**Maximum atomic spin moment and maximum shift of a host atom across a set of point defects in crystals that contain platinum**

Below are the maximum atomic spin moment and maximum shift of a host atom of 6 point defects in crystals that contain platinum. All values come from calculations with PBE in VASP.

| crystal | crystal structure | defect | max. spin moment of an atom (μB) | max. shift of a host atom (Å) |
|---|---|---|---|---|
| Fe2Co3Pt3 | P-4m2 | Co vacancy (next to 4 Co, 4 Fe and 4 Pt), cell of 31 atoms | 3.006 | 0.1 |
| PtS2 | – | Pt vacancy, sheet, cell of 35 atoms | 0.338 | 0.1 |
| CaPtO3 | Cmcm | Pt vacancy, cell of 29 atoms | 0.224 | 0.6 |
| Co2PdPt | Cmmm | Pd-on-Pt antisite, cell of 32 atoms | 1.930 | 0.0 |
| Al3CoPtRh | P4mm | Pt-on-Co antisite, cell of 24 atoms | 0.892 | 0.1 |
| Na2PtO2 | Immm | Na-on-Pt antisite, −1.2% biaxial strain in the (001) plane, cell of 35 atoms | 0.190 | 0.2 |

At 0.6 Å, the maximum shift of a host atom of the Pt vacancy in CaPtO3 is the largest in the set. That of the Pd-on-Pt antisite in Co2PdPt, 0.0 Å, is the smallest. In general, a larger maximum atomic spin moment goes with a smaller maximum shift of a host atom in this table. Compare the Co vacancy in Fe2Co3Pt3 and the Pd-on-Pt antisite in Co2PdPt. Although the maximum atomic spin moment of the Co vacancy in Fe2Co3Pt3 is larger (3.006 μB against 1.930 μB), its maximum shift of a host atom (0.1 Å) is larger than the 0.0 Å of the Pd-on-Pt antisite in Co2PdPt. On average, the maximum shift of a host atom is 0.1 Å for the 3 crystals that contain cobalt and 0.3 Å for the rest.